**Results for crystals of three elements: Fermi velocity, band gap, elastic constant C33 and mean nearest-neighbour distance**

We calculated Fermi velocity, band gap, elastic constant C33 and mean nearest-neighbour distance for 7 crystals of three elements. The method was r2SCAN and the program was VASP. The results are collected in the table below.

```
crystal	structure	mean Fermi velocity (×10⁵ m/s)	band gap (eV)	C33 (GPa)	mean nearest-neighbour distance (Å)
HfTaSi2	P4/mmm	5.408	0.0	348	2.61
SrCuO2	P4/mmm	6.883	0.0	180	2.12
BaAlPb	P-6m2	5.770	0.0	53	3.08
NiAu2Sn	P4/mmm	5.664	0.0	167	2.83
CdHgS2	P4/mmm	4.831	0.0	111	2.75
BaAlSi	P-6m2	4.892	0.0	81	2.86
CdCoO2	P4/mmm	1.982	0.0	226	2.23
```

- For most crystals here, the elastic constant C33 and the mean nearest-neighbour distance change in opposite directions. A higher elastic constant C33 usually comes with a smaller mean nearest-neighbour distance.
- Not every pair fits. Compare HfTaSi2 (elastic constant C33 348 GPa, mean nearest-neighbour distance 2.61 Å) with SrCuO2 (elastic constant C33 180 GPa, mean nearest-neighbour distance 2.12 Å). The elastic constant C33 is higher for HfTaSi2, and yet the mean nearest-neighbour distance is larger.
- The highest elastic constant C33 in this set belongs to HfTaSi2, and the lowest elastic constant C33 belongs to BaAlPb. Their values are 348 GPa and 53 GPa.